### Calculated Fermi velocity, density of states near the Fermi level and transverse speed of sound for crystals of two elements

The table below lists the Fermi velocity, density of states near the Fermi level and transverse speed of sound of 11 crystals of two elements, which I calculated with optB88-vdW in SIESTA 5.4.2.

\begin{tabular}{lrrrr}
\hline
crystal & structure & mean Fermi velocity (×10⁵ m/s) & DOS within 0.2 eV of the Fermi level (states/eV per atom) & transverse speed of sound (km/s) \\
\hline
LaMg & CsCl type & 3.772 & 0.989 & 2.20 \\
LiMg & CsCl type & 9.271 & 0.414 & 3.92 \\
LaCd & CsCl type & 3.330 & 1.261 & 1.64 \\
CoPt3 & Cu3Au type & 2.874 & 1.474 & 2.12 \\
TiZn3 & Cu3Au type & 3.444 & 0.815 & 2.70 \\
Pt3Pb & Cu3Au type & 2.912 & 0.290 & 1.57 \\
ScS & rock salt & 7.108 & 0.543 & 4.01 \\
ZrN & rock salt & 10.025 & 0.342 & 4.50 \\
PtSi & P4/nmm & 7.271 & 0.182 & 2.36 \\
HgTe & NiAs type & 5.771 & 0.407 & 0.99 \\
Pt3Sn & Cu3Au type & 2.947 & 0.292 & 1.84 \\
\hline
\end{tabular}

The lowest transverse speed of sound belonged to HgTe (0.99 km/s) and the highest transverse speed of sound to ZrN (4.50 km/s). Crystals with a higher transverse speed of sound mostly had a higher Fermi velocity as well. One exception was CoPt3: its transverse speed of sound was higher than that of HgTe (2.12 km/s against 0.99 km/s), yet its Fermi velocity was lower (2.874 ×10⁵ m/s against 5.771 ×10⁵ m/s).